I calculated distance to the site's neighbours and change in volume per atom for 10 point defects in crystals that contain selenium with PBE+D3(BJ), using GPAW 26.7.0. The results are collected in the table below.

```
crystal,crystal structure,defect,mean distance to neighbours (Å),change in volume (%)
Nb2Mo2Se3S5,P3m1,16.7% Sb,3.00,0.41
HfSn2SeS5,P3m1,5% Sb,2.93,0.50
TiSn3Se8,P-3m1,"Bi-doped, cell of 36 atoms",2.84,0.63
TaSe2,P6_3mc,"Sb-doped, cell of 36 atoms",2.82,-0.45
Ga2SeS,P3m1,"Br-doped, cell of 48 atoms",2.67,0.90
WMoSe2S2,P-6m2,"25% As, +1.5% biaxial strain in the (0001) plane",2.58,-0.43
GaIn3Se4,P3m1,8.33% Ge,2.56,0.04
GaSe,P6_3/mmc,"Ge-doped, −0.8% biaxial strain in the (0001) plane, cell of 32 atoms",2.54,-0.11
Ga3InTe2Se2,P3m1,25% As,2.47,-1.87
WMo3Se4S4,P3m1,25% P,2.41,-1.94
```

I find the largest change in volume per atom for Br-doped Ga2SeS (0.90 %) and the smallest for WMo3Se4S4 with 25% P (-1.94 %). As a rule, the change in volume per atom is larger where the distance to the site's neighbours is larger, though not in every case. An exception is Nb2Mo2Se3S5 with 16.7% Sb: its distance to the site's neighbours (3.00 Å) is larger than that of Br-doped Ga2SeS (2.67 Å), yet its change in volume per atom (0.41 %) is smaller than that of Br-doped Ga2SeS (0.90 %). Another exception concerns Sb-doped TaSe2 and GaIn3Se4 with 8.33% Ge: Sb-doped TaSe2 has the larger distance to the site's neighbours (2.82 Å against 2.56 Å), yet its change in volume per atom is smaller than that of GaIn3Se4 with 8.33% Ge (-0.45 % against 0.04 %).